Calculations with HSE06 in VASP 6.6.1 gave the change in volume per atom, distance to the site's neighbours, maximum atomic spin moment and gap between filled and empty levels of 7 point defects in crystals that contain oxygen, which are collected in the table.

| crystal | crystal structure | defect | change in volume (%) | mean distance to neighbours (Å) | max. spin moment of an atom (μB) | gap between filled and empty levels (eV) |
|---|---|---|---|---|---|---|
| ZrO2 | P4_2/nmc | Ag-doped, cell of 24 atoms | 1.7 | 2.057 | 0.26 | 1.53 |
| Sc2Si2O7 | C2/m | Mn-doped, cell of 33 atoms | -1.1 | 2.064 | 3.79 | 3.15 |
| In2O3 | R-3c | 25% Au | 0.6 | 2.210 | 0.91 | 1.59 |
| ZnSiO3 | R3m | 4.76% N | 0.3 | 1.820 | 0.59 | 2.83 |
| Li3PO4 | Pmn2_1 | N-doped, cell of 32 atoms | 1.1 | 1.619 | 0.56 | 2.73 |
| AlCuO2 | P6_3/mmc | Pd-doped, cell of 32 atoms | 0.6 | 1.989 | 0.54 | 0.95 |
| YGaO3 | P6_3cm | Zn-doped, cell of 30 atoms | 0.6 | 2.033 | 0.19 | 1.10 |

The largest maximum atomic spin moment in the table is that of Mn-doped Sc2Si2O7, at 3.79 μB, and the smallest is that of Zn-doped YGaO3, at 0.19 μB. As a tendency, the crystals whose maximum atomic spin moment is larger also show a larger gap between filled and empty levels. In2O3 with 25% Au and ZnSiO3 with 4.76% N do not follow the tendency. The maximum atomic spin moment is 0.91 μB for In2O3 with 25% Au and 0.59 μB for ZnSiO3 with 4.76% N, so larger for In2O3 with 25% Au, while the gap between filled and empty levels of In2O3 with 25% Au (1.59 eV) is smaller than that of ZnSiO3 with 4.76% N (2.83 eV).